# Calculated elastic constant C11, Young's modulus and elastic constant C13 for crystals that contain calcium

I ran SevenNet-0 calculations in SevenNet for 10 crystals that contain calcium. The table gives their elastic constant C11, Young's modulus and elastic constant C13.

| crystal | C11 (GPa) | Young's modulus (GPa) | C13 (GPa) |
|---|---|---|---|
| CaCuO2 (P4/mmm) | 268 | 148.90 | 30.11 |
| CaSc2CO2 (I4/mmm) | 157 | 110.79 | 84.44 |
| Ca4HfO6 (R-3c) | 119 | 98.11 | 47.39 |
| Ca4OF6 (P4_2/nmc) | 118 | 92.44 | 49.38 |
| CaYAsS (P4/mmm) | 105 | 83.57 | 27.25 |
| CaGeS2 (R-3m) | 116 | 83.39 | 43.33 |
| CaZr4O8 (R-3m) | 154 | 73.73 | 32.09 |
| CaYSbS (P4/mmm) | 83 | 63.97 | 21.30 |
| CaZn6CdS8 (P-42m) | 82 | 56.36 | 53.24 |
| SrCa6Si (P4/mmm) | 21 | 17.61 | 13.37 |

Crystals with a higher Young's modulus mostly have a higher elastic constant C11 as well. It is a tendency, not a strict rule. Compare Ca4OF6 with CaZr4O8. Ca4OF6 has the higher Young's modulus of the two, 92.44 GPa against 73.73 GPa. Its elastic constant C11 is still lower, 118 GPa against 154 GPa.